**Band gaps, computed for crystals that contain gallium**

Below you'll find the band gaps of 8 crystals that contain gallium. Everything was calculated in VASP 6.6.1 at the r2SCAN+rVV10 level. For the structures, we started from ones relaxed with PBE. The mean atomic mass follows directly from the chemical formula, so no calculation was needed for it.

\begin{tabular}{lrrr}
\hline
crystal & structure & band gap (eV) & mean atomic mass (u) \\
\hline
GaFe6Bi & P-6m2 & 0.000 & 77 \\
GaInSbP & Pmm2 & 0.000 & 84 \\
GaInAsN & Pmm2 & 0.000 & 68 \\
Ga2InSb3 & Cm & 0.000 & 103 \\
Ga3In2P5 & R3m & 1.058 & 59 \\
Ga6AsP5 & P3m1 & 1.268 & 54 \\
Al3GaAs2P2 & Fmm2 & 1.548 & 45 \\
YAlGa4N6 & P3m1 & 2.106 & 40 \\
\hline
\end{tabular}

Of the crystals listed, 4 contain indium. Their band gap averages 0.265 eV, against 1.230 eV for the remaining ones. Crystals with a larger band gap mostly have a lower mean atomic mass.